This section looks at 6 crystals that contain gold. For each of them, the band gap, Young's modulus and density were calculated with GFN1-xTB, using tblite.

```
crystal             band gap (eV)  Young's modulus (GPa)  density (g/cm³)
Zr4CuAuSe8 (F-43m)            0.0                  50.27            6.285
Zr2AuSe4 (spinel)             0.0                  44.82            6.817
Cu3AuCl4 (I4/mmm)             0.0                  42.79            6.051
Cu5AuCl6 (R3)                 1.0                  27.59            4.601
Ag3AuCl4 (P-43m)              1.9                  15.60            4.956
Ag5AuCl6 (R3)                 2.1                  15.59            4.737
```

- The Young's modulus and the band gap tend to move in opposite directions, so a higher Young's modulus usually comes with a smaller band gap.
- The highest Young's modulus is found for Zr4CuAuSe8 and the lowest for Ag5AuCl6, with values of 50.27 GPa and 15.59 GPa.
- If the table is split, the 3 crystals that contain copper give a mean Young's modulus of 40.22 GPa, and the remaining crystals give 25.34 GPa.